Density, mean nearest-neighbour distance and band gap in crystals that contain gallium

The table lists the density, mean nearest-neighbour distance and band gap of 12 crystals that contain gallium, calculated with r2SCAN in the unnamed plane-wave code.

| crystal | structure | density (g/cm³) | mean nearest-neighbour distance (Å) | band gap (eV) |
|---|---|---|---|---|
| Sc3GaO6 | R3 | 4.478 | 2.01 | 4.897 |
| AlGa2In2P5 | I-4m2 | 4.087 | 2.41 | 1.797 |
| Al2GaInBN5 | R3m | 4.951 | 1.82 | 1.474 |
| AlGaAg2Te4 | I-4 | 5.560 | 2.68 | 1.162 |
| Ga2AgAsSe2 | I-4m2 | 5.486 | 2.48 | 0.353 |
| AlGa5As3P2N | Cm | 4.792 | 2.25 | 0.185 |
| AlGaIn2Se6 | R3 | 5.688 | 2.58 | 0.151 |
| Ga2CuAgTe3Se | Cm | 5.837 | 2.51 | 0.000 |
| Ba5SrGaBiO2 | Pmm2 | 5.721 | 2.90 | 0.000 |
| Ga4Ag3 | I4/mmm | 8.215 | 2.88 | 0.000 |
| GaIn3Se4 | Cmmm | 6.201 | 2.87 | 0.000 |
| Ga4CdBi4S | R3m | 6.797 | 2.65 | 0.000 |

Density and band gap mostly change in opposite directions, with higher densities going along with smaller band gaps. Compare AlGaAg2Te4 and AlGa5As3P2N. With 5.560 g/cm³, the density of AlGaAg2Te4 is higher than the 4.792 g/cm³ of AlGa5As3P2N, yet its band gap, 1.162 eV, is larger than 0.185 eV. Ga4Ag3 has the highest density in the table (8.215 g/cm³), and AlGa2In2P5 has the lowest density (4.087 g/cm³).